Table of crystals that contain vanadium with density of states near the Fermi level, formation energy, density and volume per atom

I computed density of states near the Fermi level, formation energy, density and volume per atom for 13 crystals that contain vanadium with PBEsol, using Quantum ESPRESSO. The results are in the table.

| crystal | structure | DOS within 0.2 eV of the Fermi level (states/eV per atom) | formation energy (eV/atom) | density (g/cm³) | volume per atom (Å³) |
|---|---|---|---|---|---|
| HfVS4 | R-3m | 0.5 | -0.9289 | 5.65 | 17.53 |
| VGe3 | Pm-3n | 0.5 | 0.1420 | 7.08 | 15.76 |
| ZrVSi2 | Pmc2_1 | 0.6 | -0.6260 | 5.41 | 15.22 |
| ZrTi2VSi4 | Pmm2 | 0.6 | -0.5302 | 4.85 | 14.99 |
| HfTi2VSi4 | Pmm2 | 0.5 | -0.5107 | 6.12 | 14.83 |
| TaV2W | Heusler | 1.2 | -0.0245 | 13.19 | 14.69 |
| TaVP2 | Pmm2 | 0.2 | -0.9367 | 8.56 | 14.25 |
| Ti2VMoSi4 | Pmmm | 0.6 | -0.4598 | 5.34 | 13.79 |
| VWMoC | P3m1 | 1.0 | 0.1757 | 11.13 | 12.78 |
| VWO5 | Amm2 | 0.4 | -2.2058 | 6.01 | 12.42 |
| Ta2VN3 | P-62m | 0.2 | -1.3480 | 11.83 | 10.64 |
| TaNbVC3 | I4mm | 0.4 | -0.5728 | 9.64 | 10.36 |
| VB2 | P6/mmm | 0.4 | -0.7985 | 5.24 | 7.66 |

Crystals with a higher density of states near the Fermi level mostly have a higher formation energy too. Compare HfVS4 and TaNbVC3. The density of states near the Fermi level of HfVS4 is higher (0.5 states/eV per atom against 0.4 states/eV per atom), but its formation energy, -0.9289 eV/atom, is lower than that of TaNbVC3, -0.5728 eV/atom. The formation energy is highest for VWMoC, with 0.1757 eV/atom, and lowest for VWO5, with -2.2058 eV/atom.